Calculated Debye temperature, longitudinal speed of sound and elastic constant C13 for crystals of space group P6_3/mmc

For 10 crystals of space group P6_3/mmc, the Debye temperature, longitudinal speed of sound and elastic constant C13 given here come from PET-OMAD-S calculations run in UPET 0.3.1.

```
crystal  elastic Debye temperature (K)  longitudinal speed of sound (km/s)  C13 (GPa)
Au                                 140                               3.144        140
K3P                                195                               3.561          5
KZnAs                              273                               4.169         12
KCuP                               276                               4.550         12
LiLaSi                             322                               4.684         38
MgGa2P2                            398                               5.611         37
AlInS3                             342                               5.632         48
AlMo3C2                            527                               6.711        168
WN2                                653                               7.190        204
MoN2                               790                               8.768        194
```

MoN2 has the highest Debye temperature in the table (790 K), and Au has the lowest Debye temperature (140 K). A higher Debye temperature generally goes with a higher longitudinal speed of sound across these crystals.

MgGa2P2 and AlInS3 go against this tendency: MgGa2P2 has the higher Debye temperature (398 K against 342 K), yet its longitudinal speed of sound is lower (5.611 km/s against 5.632 km/s). The 3 crystals that contain potassium have a mean Debye temperature of 248 K, the others one of 453 K.